# Shear modulus, elastic constant C33, minimum optical phonon frequency and mean nearest-neighbour distance of crystals of space group R-3m: calculated values

This table gathers shear modulus, elastic constant C33, minimum optical phonon frequency and mean nearest-neighbour distance for 16 crystals of space group R-3m. All of them came from PET-OMAD-S calculations run in UPET.

```
crystal,shear modulus (GPa),C33 (GPa),min. optical phonon at Γ (cm⁻¹),mean nearest-neighbour distance (Å)
LuOF,98.7,175.0,98.6,2.261
NbMo3,81.0,312.8,161.8,2.736
Hf2SiC,77.5,250.4,118.4,2.396
GaCuO2,55.5,487.4,121.2,1.879
SiGe3S8,43.2,140.7,95.4,2.353
NaScSe2,27.6,70.0,126.9,2.765
CdSnSe2,22.8,77.6,72.0,2.866
MgHfBi2,21.6,79.4,81.8,2.980
Ga13Ge2,18.3,53.5,33.6,2.428
RbLaS2,18.0,55.5,69.0,3.013
GaInSb2,16.4,70.7,62.4,2.891
NaSbTe2,16.2,45.1,70.0,3.106
Ca2SbI,15.6,38.5,48.9,3.141
K3Cu3As2,13.6,53.8,55.8,2.737
K3Cu3Sb2,10.2,41.4,-47.5,2.899
RbKH2,8.6,19.9,59.4,2.870
```

Crystals with a higher shear modulus mostly had a smaller mean nearest-neighbour distance. Not every pair followed this tendency. MgHfBi2 had the higher shear modulus (21.6 GPa against 13.6 GPa for K3Cu3As2), yet its mean nearest-neighbour distance was larger: 2.980 Å against 2.737 Å. The largest mean nearest-neighbour distance belonged to Ca2SbI (3.141 Å), the smallest to GaCuO2 (1.879 Å). The phonon table followed the usual practice of writing imaginary frequencies as negative numbers. Wherever one appeared, it indicated that the structure was not stable in this form.